## Density of states near the Fermi level and distance to the site's neighbours calculated for tantalum-doped crystals

Listed here are 7 tantalum-doped crystals together with their density of states near the Fermi level and distance to the site's neighbours, which were obtained from PBE calculations in VASP 6.6.1.

| crystal | crystal structure | defect | DOS within 0.4 eV of the Fermi level (states/eV per atom) | mean distance to neighbours (Å) |
|---|---|---|---|---|
| LiInMo3O8 | P3m1 | Ta-doped, cell of 26 atoms | 0.1 | 2.0443 |
| ZrHf2C3 | P-3m1 | Ta-doped, cell of 24 atoms | 0.2 | 2.2833 |
| Al5CuWMo | P4/mmm | Ta-doped, cell of 32 atoms | 0.2 | 2.8193 |
| NbWSi4 | C2/m | Ta-doped, cell of 36 atoms | 0.3 | 2.6809 |
| Hf2S | P6_3/mmc | Ta-doped, cell of 24 atoms | 0.5 | 2.5692 |
| TiNbSi2 | Immm | Ta-doped, cell of 32 atoms | 0.5 | 2.8142 |
| ScCd3 | P6_3/mmc | Ta-doped, cell of 24 atoms | 0.6 | 3.0844 |

The smallest distance to the site's neighbours is found for Ta-doped LiInMo3O8 (2.0443 Å), the largest distance to the site's neighbours for Ta-doped ScCd3 (3.0844 Å). In most cases, a higher density of states near the Fermi level goes together with a larger distance to the site's neighbours. One deviation concerns Ta-doped Hf2S and Ta-doped Al5CuWMo, where the density of states near the Fermi level is higher for Ta-doped Hf2S (0.5 states/eV per atom, compared with 0.2 states/eV per atom for Ta-doped Al5CuWMo) but the distance to the site's neighbours of Ta-doped Hf2S (2.5692 Å) is smaller than that of Ta-doped Al5CuWMo (2.8193 Å).